Calculated Fermi velocity, density of states near the Fermi level, product of resistivity and mean free path and mean nearest-neighbour distance for crystals of two elements

Below you will find Fermi velocity, density of states near the Fermi level, product of resistivity and mean free path and mean nearest-neighbour distance of 10 crystals of two elements. The numbers come from PBEsol calculations run in Quantum ESPRESSO 7.5.

| crystal | mean Fermi velocity (×10⁵ m/s) | DOS within 0.2 eV of the Fermi level (states/eV per atom) | resistivity × mean free path (×10⁻¹⁶ Ω m²) | mean nearest-neighbour distance (Å) |
|---|---|---|---|---|
| CuRh2 (I4/mmm) | 3.2 | 1.4 | 5.1 | 2.6183 |
| PtIr (R-3m) | 4.9 | 1.3 | 4.2 | 2.7263 |
| TiCu (P4/mmm) | 3.8 | 1.2 | 5.3 | 2.6809 |
| Nb2W (I4/mmm) | 5.5 | 0.9 | 5.8 | 2.7715 |
| TiAl2 (P-3m1) | 3.9 | 0.9 | 7.7 | 2.8127 |
| AgPt (I4_1/amd) | 3.3 | 0.7 | 13.7 | 2.7897 |
| Ti2Pd (I4/mmm) | 4.2 | 0.6 | 11.2 | 2.7114 |
| CuSn2 (CdI2 type) | 10.9 | 0.4 | 7.8 | 2.6648 |
| CuAu3 (Cu3Au type) | 8.2 | 0.3 | 10.6 | 2.8076 |
| CuAg2 (I4/mmm) | 10.6 | 0.3 | 8.3 | 2.6814 |

Of all the crystals listed, AgPt has the largest product of resistivity and mean free path (13.7 ×10⁻¹⁶ Ω m²) and PtIr the smallest (4.2 ×10⁻¹⁶ Ω m²). Sorting by density of states near the Fermi level mostly sorts by product of resistivity and mean free path in reverse: crystals with a higher density of states near the Fermi level generally show a smaller product of resistivity and mean free path. AgPt goes against this: its density of states near the Fermi level is higher than that of CuAg2 (0.7 states/eV per atom against 0.3 states/eV per atom), yet its product of resistivity and mean free path is larger (13.7 ×10⁻¹⁶ Ω m² against 8.3 ×10⁻¹⁶ Ω m²).